## Computed mean nearest-neighbour distance, work function and surface energy of selected films that contain phosphorus

Listed below are 9 films that contain phosphorus together with their mean nearest-neighbour distance, work function and surface energy. All values were obtained from PBE calculations performed in GPAW.

```
crystal	crystal structure	film	mean nearest-neighbour distance (Å)	work function (eV)	surface energy (J/m²)
Ti2PBr(11-20)	P-6m2	5.1 Å	2.4674	4.31	0.8
CoAsP(100)	P2_1	5.2 Å	2.2107	4.69	0.9
AlP(0001)	R-3m	13.2 Å	2.3579	4.37	1.4
NbAsP(100)	C2/m	16.1 Å	2.5701	4.66	1.5
Co2ReWP2(100)	Pmn2_1	5.7 Å	2.2669	4.85	2.3
MoP(11-20)	WC type	11.3 Å	2.4301	4.57	2.4
Ta2AsP(010)	Imm2	6.8 Å	2.5255	4.72	2.4
TaNbP2(11-20)	P-6m2	8.3 Å	2.4937	4.12	2.4
NbP(100)	I4_1md	8.4 Å	2.4732	4.61	2.7
```

Within the table, the work function is largest for Co2ReWP2(100), at 4.85 eV, and smallest for TaNbP2(11-20), at 4.12 eV. In this table, the mean nearest-neighbour distance and the work function show no clear relation. Averaged over the 3 crystals that contain arsenic, the work function is 4.69 eV, while the remaining crystals average 4.47 eV.